## Distance to the site's neighbours, substitution energy, change in volume per atom and density of states near the Fermi level for a set of gallium-doped crystals

The following values of the distance to the site's neighbours, substitution energy, change in volume per atom and density of states near the Fermi level refer to 8 gallium-doped crystals and were obtained from r2SCAN+SOC calculations performed with the unnamed plane-wave code.

```
crystal  crystal structure                      defect  mean distance to neighbours (Å)  substitution energy (eV)  change in volume (%)  DOS within 0.4 eV of the Fermi level (states/eV per atom)
CaCuO2              P4/mmm  Ga-doped, cell of 32 atoms                             1.89                    -1.658                   0.9                                                       0.15
TiTaAl2             P4/mmm  Ga-doped, cell of 32 atoms                             2.84                     0.017                  -0.2                                                       0.55
In2Pt         antifluorite  Ga-doped, cell of 24 atoms                             2.68                     0.189                  -1.2                                                       0.41
YB4                 P4/mbm  Ga-doped, cell of 40 atoms                             1.97                     4.804                   4.1                                                       0.12
NbAlRu2            Heusler  Ga-doped, cell of 32 atoms                             2.68                     0.637                   0.0                                                       0.07
AlPd                 P2_13  Ga-doped, cell of 32 atoms                             2.62                     0.556                   0.1                                                       0.26
CoSi2             fluorite  Ga-doped, cell of 24 atoms                             2.36                     0.772                   1.1                                                       0.37
SrCuO2              P4/mmm  Ga-doped, cell of 32 atoms                             1.92                    -1.757                   0.8                                                       0.15
```

For most pairs of crystals in the table, the one with the larger change in volume per atom has the smaller distance to the site's neighbours. The tendency does not hold for Ga-doped YB4 and Ga-doped CaCuO2. With a change in volume per atom of 4.1 %, Ga-doped YB4 exceeds Ga-doped CaCuO2 (0.9 %) in this respect, but its distance to the site's neighbours of 1.97 Å is larger than that of Ga-doped CaCuO2, which is 1.89 Å. These are neutral defects. Their energies are referenced to atoms exchanged with the pure elements.